**Table of maximum atomic spin moments for crystals that contain chromium**

For 7 crystals that contain chromium I ran HSE06 calculations in VASP. The table shows the resulting maximum atomic spin moments. All geometries had been relaxed with rev-vdW-DF2 before I ran these calculations. I didn't compute the mean atomic mass. It is simply worked out from the formula.

```
crystal           mean atomic mass (u)  max. spin moment of an atom (μB)
CrS2 (Pa-3)                      38.71                             2.902
CrBr2 (rutile)                   70.60                             3.760
CrS2 (I-42d)                     38.71                             2.589
Zn2CrSe4 (P-42m)                 71.23                             2.505
CrSiTe3 (R-3)                    92.58                             3.428
CrS2 (Fd-3m)                     38.71                             2.929
CrS2 (CdI2 type)                 38.71                             2.890
```

Of all the entries, CrBr2 comes out with the largest maximum atomic spin moment (3.760 μB), while the smallest maximum atomic spin moment belongs to Zn2CrSe4 (2.505 μB). I can't see any clear relation between the maximum atomic spin moment and the mean atomic mass in this table.